# Results for crystals of space group P-43m: shear modulus and linear thermal expansion coefficient at 300 K

The following table summarises the shear modulus and linear thermal expansion coefficient at 300 K obtained so far for 8 crystals of space group P-43m. Every value comes from a calculation with PET-OMAD-S, run in UPET 0.3.1.

| crystal | shear modulus (GPa) | linear thermal expansion at 300 K (×10⁻⁶/K) |
|---|---|---|
| In4As3N | 29.31 | 5 |
| In4AsP3 | 29.97 | 5 |
| Al4PN3 | 71.63 | 1 |
| Mg4Ag3PdSb4 | 20.68 | 18 |
| SiSn3C4 | 88.00 | 4 |
| Al3GaP4 | 43.19 | 3 |
| In3BP4 | 39.46 | 5 |
| Ga3InSb4 | 25.10 | 6 |

There is a general tendency for the shear modulus to be lower where the linear thermal expansion coefficient at 300 K is larger, even if not every crystal follows it. This tendency does not hold everywhere. SiSn3C4 has a larger linear thermal expansion coefficient at 300 K than Al4PN3 (4 ×10⁻⁶/K against 1 ×10⁻⁶/K), yet its shear modulus of 88.00 GPa is higher than the 71.63 GPa of Al4PN3. The highest shear modulus in the table belongs to SiSn3C4 (88.00 GPa), and the lowest to Mg4Ag3PdSb4 (20.68 GPa).